**The defect formation energy, maximum gap near the Fermi level and maximum shift of a host atom of point defects in crystals that contain chlorine**

For 10 point defects in crystals that contain chlorine, the table gives the defect formation energy, maximum gap near the Fermi level and maximum shift of a host atom as PBEsol calculations in VASP 6.6.1 yield them.

| crystal | crystal structure | defect | defect formation energy (eV) | max. gap near the Fermi level (eV) | max. shift of a host atom (Å) |
|---|---|---|---|---|---|
| Ag5PS4Cl2 | Amm2 | Ag interstitial, cell of 37 atoms | 1.7 | 1.0 | 0.3 |
| YClO | P4/nmm | Y vacancy, cell of 23 atoms | 13.6 | 4.3 | 0.2 |
| CaH2CClO3 | C2/m | C vacancy, cell of 31 atoms | 3.2 | 2.4 | 1.2 |
| Na6BrClO2 | Fm-3m | Br-on-Cl antisite, cell of 40 atoms | 0.2 | 2.0 | 0.0 |
| NaClO4 | Cmcm | Na vacancy, cell of 35 atoms | 5.5 | 5.6 | 0.1 |
| Rb2CdCl4 | I4/mmm | Cd interstitial, cell of 36 atoms | 1.3 | 1.6 | 0.6 |
| NaCl | rock salt | Cu interstitial, cell of 33 atoms | 4.1 | 2.9 | 0.3 |
| CsTlICl | P4mm | Cs-on-Tl antisite, cell of 32 atoms | -1.7 | 2.6 | 0.3 |
| CaCl2 | Pnnm | Cl interstitial, cell of 25 atoms | 4.6 | 3.9 | 0.7 |
| AlCl3 | – | Al-on-Cl antisite, sheet, cell of 32 atoms | 3.3 | 2.2 | 0.4 |

The table shows a tendency for the maximum gap near the Fermi level to increase along with the defect formation energy. One exception involves the Ag interstitial in Ag5PS4Cl2 and the Cs-on-Tl antisite in CsTlICl. Although the Ag interstitial in Ag5PS4Cl2 has the higher defect formation energy, with 1.7 eV against -1.7 eV, its maximum gap near the Fermi level of 1.0 eV is smaller than that of the Cs-on-Tl antisite in CsTlICl, 2.6 eV. Of the crystals in the table, 4 contain oxygen. Their mean maximum gap near the Fermi level is 3.6 eV, against 2.4 eV for the remainder. Of all entries, the Na vacancy in NaClO4 shows the largest maximum gap near the Fermi level (5.6 eV), while the Ag interstitial in Ag5PS4Cl2 shows the smallest (1.0 eV).